## Results for films with (001) faces: surface energy and density of states near the Fermi level

The following table holds surface energy and density of states near the Fermi level of 17 films with (001) faces, as computed with PBEsol in the unnamed code.

```
crystal        crystal structure    film  surface energy (J/m²)  DOS within 0.2 eV of the Fermi level (states/eV per atom)
Ni2Pt(001)                  Immm   3.9 Å                  2.357                                                       1.87
CoNiSiGe(001)             P2_1/m   5.9 Å                  1.905                                                       0.67
PtSn4(001)                  Ccce  12.8 Å                  0.793                                                       0.47
YSe(001)               rock salt  11.4 Å                  0.527                                                       0.51
MgAl2Cu(001)                Cmcm  10.6 Å                  1.587                                                       0.46
Al4Ni3(001)                 C2/m  13.6 Å                  1.626                                                       0.51
ScN(001)               rock salt  11.2 Å                  1.350                                                       0.02
YGe3(001)                   Cmcm   5.8 Å                  1.174                                                       0.56
CoCu3(001)                  Cmcm   5.3 Å                  2.134                                                       0.91
Co3Ni2Pt(001)           I4_1/amd   5.3 Å                  2.938                                                       1.59
WO2(001)                  rutile   6.7 Å                  1.855                                                       0.16
Zr2Cu(001)                I4/mmm   5.5 Å                  2.223                                                       2.00
WMo2(001)                   Fmmm  19.9 Å                  3.168                                                       0.71
TiSi2(001)                  Fddd  12.8 Å                  2.152                                                       0.59
TiSiGe(001)                 P2/c  12.0 Å                  1.913                                                       0.57
NbPSe(001)                  Immm   6.2 Å                  1.243                                                       0.53
Ag(001)                      fcc   4.1 Å                  1.139                                                       0.32
```

The density of states near the Fermi level and the surface energy tend to rise together here: a higher density of states near the Fermi level usually comes with a higher surface energy. Not every pair follows the pattern. For YSe(001) and ScN(001), the densities of states near the Fermi level are 0.51 states/eV per atom and 0.02 states/eV per atom, so YSe(001) has the higher density of states near the Fermi level, yet the surface energies are 0.527 J/m² and 1.350 J/m², and the surface energy of YSe(001) is the lower one. Likewise, the comparison of YGe3(001) with WO2(001) runs against the tendency. YGe3(001) has the higher density of states near the Fermi level, 0.56 states/eV per atom compared with 0.16 states/eV per atom, but its surface energy of 1.174 J/m² is lower than the 1.855 J/m² we compute for WO2(001). For the 3 entries that contain platinum, the mean density of states near the Fermi level comes to 1.31 states/eV per atom. The other entries give 0.61 states/eV per atom. Among these crystals, Zr2Cu(001) shows the highest density of states near the Fermi level (2.00 states/eV per atom), while ScN(001) shows the lowest (0.02 states/eV per atom).